The following table gives calculated values of maximum zone-centre phonon frequency without LO shift, formation energy and minimum optical phonon frequency for 9 crystals of space group I4mm that contain oxygen. All values were obtained with MACE-MPA-0 in MACE 0.3.16.

```
crystal     max. phonon at Γ, no LO shift (cm⁻¹)  formation energy (eV/atom)  min. optical phonon at Γ (cm⁻¹)
SrLaAlO4                                     617                     -3.3131                            110.3
SrLaGaO4                                     597                     -2.8658                             73.8
La3ScCl4O4                                   562                     -3.2274                            -33.1
Ag6PbO5                                      401                     -0.3022                            -43.6
CaTi2PbO6                                    785                     -2.8653                            -50.2
BaSn2PbO6                                    660                     -1.9359                            -59.9
ZrSnPb2O6                                    727                     -2.0649                            -82.1
SrLaInO4                                     666                     -2.6477                           -103.7
YInPdO4                                      651                     -1.8883                           -136.0
```

The table shows a broad inverse tendency: where the formation energy is higher, the minimum optical phonon frequency is usually lower. Ag6PbO5 departs from this trend. Its formation energy is higher than that of SrLaInO4 (-0.3022 eV/atom against -2.6477 eV/atom), yet its minimum optical phonon frequency is higher (-43.6 cm⁻¹ against -103.7 cm⁻¹). At the extremes of the table are Ag6PbO5, whose formation energy of -0.3022 eV/atom is the highest formation energy listed, and SrLaAlO4, whose formation energy of -3.3131 eV/atom is the lowest formation energy. In the series SrLaAlO4 -3.3131 eV/atom, SrLaGaO4 -2.8658 eV/atom, SrLaInO4 -2.6477 eV/atom, a single element is replaced by the next one down its group, and the formation energy rises at each step. The table follows the common practice of reporting imaginary phonon frequencies as negative values. A structure with one or more of these is not stable in the form considered.